Calculations with PET-OMat-S in UPET supply the maximum zone-centre phonon frequency without LO shift and mean nearest-neighbour distance of 14 crystals that contain zirconium, and these values make up the table below.

```
crystal              max. phonon at Γ, no LO shift (cm⁻¹)  mean nearest-neighbour distance (Å)
ZrMn2WO8 (Amm2)                                       891                               1.8600
Zr3Ge3N8 (R3)                                         793                               1.9131
ZrCuWO6 (P4_2nm)                                      798                               1.9774
ZrV4N5 (I4/mmm)                                       661                               2.0216
ZrRuN2 (R-3m)                                         595                               2.1967
CaZrCo4Si4 (C2/m)                                     438                               2.3824
ZrSiS4 (R-3m)                                         413                               2.4572
ZrPt4MoSi6 (Pm)                                       396                               2.4724
ZrRu6Si3Ge3 (P-6m2)                                   447                               2.4822
ZrFe6Ge4 (R-3m)                                       310                               2.5014
ZrCo6Si2Sn4 (P-6m2)                                   328                               2.5701
ZrTiCu2 (Pmma)                                        239                               2.6159
Zr2TiNbSi4 (Pmm2)                                     369                               2.6433
ZrHf (CsCl type)                                      149                               3.0795
```

The highest maximum zone-centre phonon frequency without LO shift in the table belongs to ZrMn2WO8 (891 cm⁻¹), the lowest to ZrHf (149 cm⁻¹). The mean nearest-neighbour distance and the maximum zone-centre phonon frequency without LO shift tend to move in opposite directions: where the mean nearest-neighbour distance is larger, the maximum zone-centre phonon frequency without LO shift is mostly lower. The tendency does not hold in every case. Compare ZrRu6Si3Ge3 and ZrSiS4: the former has the larger mean nearest-neighbour distance (2.4822 Å against 2.4572 Å), but its maximum zone-centre phonon frequency without LO shift is higher (447 cm⁻¹ against 413 cm⁻¹). A further exception should be recorded. Of Zr2TiNbSi4 and ZrFe6Ge4, it is Zr2TiNbSi4 that has the larger mean nearest-neighbour distance (2.6433 Å, compared with 2.5014 Å for ZrFe6Ge4). Nevertheless, its maximum zone-centre phonon frequency without LO shift is higher, with 369 cm⁻¹ for Zr2TiNbSi4 and 310 cm⁻¹ for ZrFe6Ge4. The 3 crystals that contain nitrogen have a mean maximum zone-centre phonon frequency without LO shift of 683 cm⁻¹, the others one of 434 cm⁻¹.